## Calculated Young's modulus, transverse speed of sound and bulk modulus of crystals of four elements

For 19 crystals of four elements, the Young's modulus, transverse speed of sound and bulk modulus were calculated with CHGNet 0.3.0, using the chgnet package. The results are gathered in the table below.

| crystal | structure | Young's modulus (GPa) | transverse speed of sound (km/s) | bulk modulus (GPa) |
|---|---|---|---|---|
| Na2MnFeF6 | C2/m | 40 | 2.1 | 44.1 |
| K2NaInF6 | Fm-3m | 42 | 2.2 | 35.2 |
| La2TiBiO6 | R3 | 43 | 1.5 | 77.7 |
| Ti2FeRuO6 | R3 | 64 | 2.0 | 142.2 |
| Sc2TiBiO6 | R3 | 95 | 2.4 | 125.0 |
| LaPrV2O6 | P4/mmm | 104 | 2.4 | 161.2 |
| LaFe2BiO6 | R3 | 106 | 2.4 | 90.0 |
| Sr3FeTeO7 | I4mm | 108 | 2.8 | 89.9 |
| Li2TiTeO6 | Pmm2 | 117 | 3.4 | 91.7 |
| NaHf2FeO6 | Amm2 | 133 | 2.8 | 132.9 |
| Hf2TiNbO8 | P-42m | 137 | 2.5 | 210.4 |
| TiTa2CrO8 | Imm2 | 138 | 2.7 | 131.3 |
| HfTiNi2O6 | R3 | 142 | 2.8 | 138.3 |
| BaCaHf2O6 | Pmm2 | 164 | 3.0 | 139.3 |
| Ba2TaFeO6 | P4/mmm | 168 | 3.0 | 126.2 |
| HfTi2NbO8 | C2/m | 168 | 3.3 | 175.9 |
| Al3WMo2O12 | C2/m | 171 | 3.4 | 155.7 |
| Sr2ScVO6 | I4/m | 177 | 3.8 | 142.7 |
| HfTi2VO8 | Pmmm | 199 | 3.6 | 220.5 |

There is a tendency in the table for the Young's modulus to be higher where the transverse speed of sound is higher. We should not read too much into this tendency. For Li2TiTeO6 the transverse speed of sound is 3.4 km/s and for HfTiNi2O6 it is 2.8 km/s, so Li2TiTeO6 has the higher transverse speed of sound. Its Young's modulus, however, is lower, at 117 GPa against 142 GPa. The Young's modulus of HfTi2VO8, 199 GPa, is the highest in the table, while that of Na2MnFeF6, 40 GPa, is the lowest. Among the crystals, 3 contain sodium. Their mean Young's modulus is 72 GPa, against 131 GPa for the other crystals.